## Table of crystals of space group Pmc2_1 with density, formation energy and volume per atom

Below are 14 crystals of space group Pmc2_1. The columns give their density, formation energy and volume per atom. These values come from r2SCAN calculations in the unnamed code. The mean atomic mass does not come from the calculations. The formula fixes it.

```
crystal       density (g/cm³)  mean atomic mass (u)  formation energy (eV/atom)  volume per atom (Å³)
HgCdTe2                 6.662                 142.1                     −0.3731                 35.41
ZnCdTe2                 5.655                 108.2                     −0.5532                 31.79
MgZnSe2                 4.192                  61.9                     −1.1437                 24.52
HfMoO5                  4.969                  50.6                     −2.5573                 16.92
ZrTiSi2                 4.969                  48.8                     −0.8536                 16.31
MoSnO5                  4.382                  42.1                     −1.7146                 15.95
Zr2WMoSi4Ge4            7.634                  72.1                     −0.1861                 15.68
NiIrGe2                11.357                  99.0                     −0.3089                 14.48
NiPtSiGe               10.424                  88.6                     −0.4715                 14.12
Al4RuOs                 7.950                  66.5                     −0.5884                 13.90
NiPdSi2                 6.898                  55.3                     −0.4827                 13.32
Ni3PtSi4                7.884                  60.4                     −0.5227                 12.73
Ni3PdSi4                6.481                  49.4                     −0.4614                 12.65
NaInSnO4                6.084                  45.8                     −1.8645                 12.50
```

Crystals with a higher density mostly have a higher formation energy as well. This is a tendency, not a strict rule. Compare Al4RuOs with Ni3PdSi4. The density is higher for Al4RuOs, at 7.950 g/cm³ against 6.481 g/cm³. The formation energy of Al4RuOs, −0.5884 eV/atom, is nevertheless lower than that of Ni3PdSi4, −0.4614 eV/atom. Consider the 3 crystals that contain oxygen. On average their formation energy is −2.0455 eV/atom. The other crystals average −0.5405 eV/atom. Zr2WMoSi4Ge4 has the highest formation energy in the table, at −0.1861 eV/atom. HfMoO5 has the lowest, at −2.5573 eV/atom.

Calculations of this kind do not show whether all of these crystals can be made. Some exist only on paper.